## Density and volume per atom for a set of crystals of space group Pm that contain nitrogen

For 8 crystals of space group Pm that contain nitrogen, the table gives density and volume per atom as calculated with PBEsol in VASP.

```
crystal,density (g/cm³),volume per atom (Å³)
TiNbWN3,10.121,10.03
Nb3WC2N2,9.968,10.72
ZnAl2SnN4,5.122,11.92
HfTiN,9.825,13.54
Ga2B2SbAsN2,5.887,13.60
GaIn3N4,6.782,14.39
Sc3In2As3N8,4.934,14.75
Al6As4PN,3.524,19.89
```

Density and volume per atom tend to move in opposite directions, a higher density mostly paired with a smaller volume per atom. Compare GaIn3N4 with ZnAl2SnN4: density 6.782 g/cm³ against 5.122 g/cm³, volume per atom 14.39 Å³ against 11.92 Å³. The density of GaIn3N4 is higher, and still its volume per atom is larger. GaIn3N4 takes up more room per atom than ZnAl2SnN4 and is still denser. Its atoms weigh 58.78 u on average, those of ZnAl2SnN4 only 36.76 u, and this difference in mass decides the density. The volume per atom is largest for Al6As4PN and smallest for TiNbWN3, at 19.89 Å³ and 10.03 Å³. For the 3 crystals that contain arsenic, the mean volume per atom is 16.08 Å³. For the rest it is 12.12 Å³.